## Calculated defect formation energy, maximum gap near the Fermi level and maximum shift of a host atom of point defects in crystals that contain aluminium

Listed here are the defect formation energy, maximum gap near the Fermi level and maximum shift of a host atom of 7 point defects in crystals that contain aluminium. Each value was computed with PBE in VASP.

```
crystal	crystal structure	defect	defect formation energy (eV)	max. gap near the Fermi level (eV)	max. shift of a host atom (Å)
ScAl2InN4	P3m1	N vacancy (next to 3 Al and 1 Sc), cell of 31 atoms	4.272	0.97	0.1
Al3GaP4	P-43m	P interstitial, cell of 33 atoms	3.279	0.42	1.1
Al3GaSb4	Cm	Sb vacancy (site 3 of 4), cell of 31 atoms	3.265	0.21	0.8
ScAlGa2N4	P3m1	Ga-on-Sc antisite, cell of 32 atoms	2.156	2.20	0.1
AlGaIn2N4	I-42m	Ga-on-Al antisite, cell of 32 atoms	1.834	0.56	0.1
Al3Ga2InAs6	Cm	In-on-Al antisite (site 3 of 3), cell of 24 atoms	0.655	0.55	0.2
Al3As2P	Imm2	As-on-P antisite, cell of 30 atoms	0.286	1.47	0.1
```

- Where the maximum shift of a host atom is larger, the maximum gap near the Fermi level is mostly smaller.
- One exception is the P interstitial in Al3GaP4 against the Sb vacancy in Al3GaSb4. The P interstitial in Al3GaP4 has the larger maximum shift of a host atom (1.1 Å against 0.8 Å), but its maximum gap near the Fermi level is larger: 0.42 eV against 0.21 eV.
- The Ga-on-Sc antisite in ScAlGa2N4 has the largest maximum gap near the Fermi level in the table, 2.20 eV. The Sb vacancy in Al3GaSb4 has the smallest maximum gap near the Fermi level, 0.21 eV.

The defects carry no charge. Atoms are exchanged with the pure elements in the energies given.